# Maximum shift of a host atom, defect formation energy and outward shift of the neighbours of oxygen vacancies

For 11 oxygen vacancies, we calculated the maximum shift of a host atom, defect formation energy and outward shift of the neighbours with PBEsol in the unnamed code, and the results are collected in the table below.

<table>
<tr><th>crystal</th><th>crystal structure</th><th>defect</th><th>max. shift of a host atom (Å)</th><th>defect formation energy (eV)</th><th>mean outward shift of neighbours (Å)</th></tr>
<tr><td>ZrHf3O8</td><td>Amm2</td><td>O vacancy (site 4 of 6), cell of 23 atoms</td><td>0.1</td><td>6.2</td><td>-0.059</td></tr>
<tr><td>Mg5Cd2O7</td><td>C2/m</td><td>O vacancy (site 4 of 4), cell of 41 atoms</td><td>0.7</td><td>4.2</td><td>-0.078</td></tr>
<tr><td>LiNiP2O7</td><td>C2</td><td>O vacancy (site 3 of 4), cell of 32 atoms</td><td>1.0</td><td>1.7</td><td>0.956</td></tr>
<tr><td>TaNbAl2O8</td><td>Cm</td><td>O vacancy (site 8 of 8), cell of 35 atoms</td><td>0.1</td><td>6.4</td><td>0.022</td></tr>
<tr><td>WO3</td><td>P4/ncc</td><td>O vacancy (next to 1 W), cell of 31 atoms</td><td>0.5</td><td>0.2</td><td>0.526</td></tr>
<tr><td>RuO2</td><td>Pa-3</td><td>O vacancy, cell of 23 atoms</td><td>0.1</td><td>4.0</td><td>0.038</td></tr>
<tr><td>Li4Cd2SiGeO8</td><td>Pm</td><td>O vacancy (site 4 of 6), cell of 31 atoms</td><td>0.4</td><td>3.6</td><td>0.091</td></tr>
<tr><td>Sr2LaRuO6</td><td>R-3</td><td>O vacancy, cell of 29 atoms</td><td>1.2</td><td>3.3</td><td>-0.058</td></tr>
<tr><td>AlGaCu2O4</td><td>C2/m</td><td>O vacancy (next to 3 Al and 1 Cu), +2.4% biaxial strain in the (10-10) plane, cell of 31 atoms</td><td>0.3</td><td>5.8</td><td>-0.076</td></tr>
<tr><td>Li2NiO2</td><td>Immm</td><td>O vacancy, cell of 44 atoms</td><td>0.2</td><td>3.8</td><td>0.033</td></tr>
<tr><td>NbVO4</td><td>Imm2</td><td>O vacancy (next to 1 Nb and 2 V), cell of 23 atoms</td><td>0.1</td><td>5.1</td><td>0.003</td></tr>
</table>

With few exceptions, the maximum shift of a host atom is smaller where the defect formation energy is higher. Exceptions do occur. The O vacancy in AlGaCu2O4 has a higher defect formation energy than the O vacancy in RuO2 (5.8 eV against 4.0 eV), yet its maximum shift of a host atom is larger (0.3 Å against 0.1 Å). Among the crystals listed, the highest defect formation energy is found for the O vacancy in TaNbAl2O8, at 6.4 eV, while the O vacancy in WO3 has the lowest, at 0.2 eV. The defects are neutral, and their energies refer to atoms exchanged with the pure elements.